**Table of density, volume per atom and maximum atomic spin moment for crystals that contain manganese**

Recorded below are the density, volume per atom and maximum atomic spin moment of 15 crystals that contain manganese. Every value was calculated with PBE using Quantum ESPRESSO 7.5. Volumes calculated with PBE tend to be a little larger than measured ones, so the densities come out slightly low.

| crystal | density (g/cm³) | volume per atom (Å³) | max. spin moment of an atom (μB) |
|---|---|---|---|
| CsMnI3 (P6_3/mmc) | 4.48 | 42.191 | 4.4 |
| K3Mn2Cl7 (I4/mmm) | 2.40 | 27.369 | 4.3 |
| MnCrTe2 (P4/mmm) | 6.33 | 23.767 | 4.3 |
| MnPBr (Pca2_1) | 5.38 | 17.055 | 1.1 |
| Mn2Sb (P4/nmm) | 7.70 | 16.645 | 3.3 |
| MnAl4Cu (I422) | 4.07 | 15.410 | 1.2 |
| ScMn5Sn2C2 (I4/mmm) | 6.78 | 14.225 | 2.8 |
| MnGa (CsCl type) | 7.29 | 14.203 | 3.1 |
| BaMn4O8 (R-3m) | 4.46 | 13.879 | 2.1 |
| MnAlRu6 (P4/mmm) | 10.42 | 13.708 | 2.1 |
| Mn3Zn4Cu (Im-3m) | 7.50 | 13.555 | 3.3 |
| CaMn4O8 (R-3m) | 4.08 | 12.135 | 2.2 |
| VMnP (P4/nmm) | 6.25 | 12.111 | 1.5 |
| MnCuO2 (P4/mmm) | 5.93 | 10.538 | 3.7 |
| Li2V3MnO8 (P6_3mc) | 4.14 | 10.015 | 3.6 |

MnAlRu6 shows the highest density in the table (10.42 g/cm³), K3Mn2Cl7 the lowest (2.40 g/cm³). Between density and volume per atom the table reveals no consistent trend. Density is the ratio of the mean atomic mass to the volume per atom. In units of u and Å³, this ratio times 1.6605 gives the density in g/cm³. CsMnI3 and BaMn4O8 have almost the same density (4.48 g/cm³ and 4.46 g/cm³) but a clearly different volume per atom (42.191 Å³ and 13.879 Å³).